For 8 films with (11-20) faces, the minimum direct gap and electron affinity given below were calculated with optB88-vdW using CP2K 2026.2. Before these calculations, the structures had been relaxed using PBEsol.

```
crystal           crystal structure   film  minimum direct gap (eV)  electron affinity (eV)
Al2GaP3(11-20)                 P3m1  7.7 Å                     1.59                   4.378
Al2SbAs(11-20)                  R3m  8.4 Å                     1.35                   4.327
TlBiTeSe(11-20)                 R3m  4.4 Å                     1.30                   3.708
Ga3In2As5(11-20)                R3m  4.1 Å                     1.78                   3.649
MgZnS2(11-20)                   R3m  3.9 Å                     3.12                   3.587
Zn5SeS4(11-20)                  R3m  3.8 Å                     2.81                   3.445
LaYO3(11-20)                   P3m1  5.7 Å                     2.66                   1.662
KLuF4(11-20)                   R-3m  7.7 Å                     5.87                   1.560
```

A larger minimum direct gap tends to go with a smaller electron affinity, although not in every case. Al2GaP3(11-20) has a larger minimum direct gap than TlBiTeSe(11-20) (1.59 eV against 1.30 eV), yet its electron affinity is larger, at 4.378 eV against 3.708 eV. Among the crystals listed, KLuF4(11-20) has the largest minimum direct gap, at 5.87 eV, and TlBiTeSe(11-20) the smallest minimum direct gap, at 1.30 eV.